# Calculated Poisson's ratio, estimated Vickers hardness and formation energy of crystals that contain carbon

Listed below are the Poisson's ratio, estimated Vickers hardness and formation energy of 8 crystals that contain carbon. None of the values is taken from experiment: each was calculated with MACE-MPA-0, with MACE used for the runs.

| crystal | structure | Poisson's ratio | estimated Vickers hardness (GPa) | formation energy (eV/atom) |
|---|---|---|---|---|
| Si3Ge5C2 | R3m | 0.3117 | 5.06 | 0.4116 |
| Si14Ge4SnC | P1 | 0.2653 | 5.82 | 0.1031 |
| SiSn5C6 | P31m | 0.3144 | 9.04 | 0.5839 |
| SiSn3C4 | P-43m | 0.3216 | 9.84 | 0.4981 |
| Si6GeSnC6 | R3m | 0.2789 | 12.36 | 0.0939 |
| Si3Ge5Sn2C10 | C2 | 0.2554 | 15.43 | 0.2913 |
| Si3SnC4 | P-43m | 0.2289 | 17.54 | 0.0606 |
| Si5CN8 | R-3m | 0.2624 | 25.14 | −0.3740 |

On the whole, a higher Poisson's ratio is accompanied by a higher formation energy, though some exceptions occur. If Si6GeSnC6 is compared with Si3Ge5Sn2C10, the tendency is seen to be reversed. The Poisson's ratio of Si6GeSnC6 (0.2789) is higher than that of Si3Ge5Sn2C10 (0.2554), whereas its formation energy (0.0939 eV/atom) is lower than that of Si3Ge5Sn2C10 (0.2913 eV/atom).